### Calculated band gaps for crystals that contain sulfur

The table below lists the band gaps of 12 crystals that contain sulfur, which I calculated with HSE06@PBE in GPAW. I did not relax the structures with the method used for these numbers. They were relaxed with PBE+D3(BJ) first. Mean atomic mass is taken from the formula and is not an output of the runs.

| crystal | structure | mean atomic mass (u) | band gap (eV) |
|---|---|---|---|
| W4SeS7 | P3m1 | 86.6 | 1.2 |
| WMoS4 | C2/m | 68.0 | 1.3 |
| InBi2SbS6 | Cm | 84.7 | 1.5 |
| SiSeS | Pbam | 46.4 | 2.9 |
| In2SeS | P2/m | 85.2 | 1.0 |
| In8TeSe6S | R3m | 97.0 | 0.9 |
| Bi2Sb2Te3S3 | C2/m | 114.0 | 0.5 |
| ZrPbS2F2 | P4mm | 66.8 | 2.5 |
| Al3GaIn4Se5S3 | Pm | 68.8 | 1.7 |
| Al2SeS | R3m | 41.2 | 2.0 |
| ZrSn3Se6S2 | P3m1 | 82.1 | 1.2 |
| NbSeSBr2 | P-1 | 72.7 | 1.9 |

On the whole, the band gap is smaller where the mean atomic mass is higher. NbSeSBr2 and WMoS4 go against this. NbSeSBr2 has the higher mean atomic mass of the two, 72.7 u compared with 68.0 u, but its band gap, 1.9 eV, is larger than the 1.3 eV of WMoS4.